The following table gives 9 crystals that contain germanium together with their density and mean nearest-neighbour distance, as obtained from revTPSS calculations run in VASP.

```
crystal	structure	density (g/cm³)	mean nearest-neighbour distance (Å)
ZrNiGe2	Pmc2_1	7.8	2.47
Ge5Sn3	P-43m	5.4	2.57
Si5Ge2Sn	P3m1	3.8	2.39
PdIrGe	Pm	13.9	2.47
TaNi3Si3Ge	Pm	8.2	2.35
Ru4Ge3C	R3	9.9	2.21
Si3Ge4Sn3	R3m	4.8	2.50
PdPtGe	Pm	13.8	2.51
Co4Si3Ge	R3	7.5	2.31
```

At one end of the range is PdIrGe, whose density is highest in the table at 13.9 g/cm³, and at the other end is Si5Ge2Sn, whose density is lowest, at 3.8 g/cm³. If you compare the mean nearest-neighbour distance with the density crystal by crystal, no clear trend appears. It helps to split the table in two. Of the crystals, 3 contain tin, and their mean density is 4.7 g/cm³, whereas the other crystals have a mean of 10.2 g/cm³.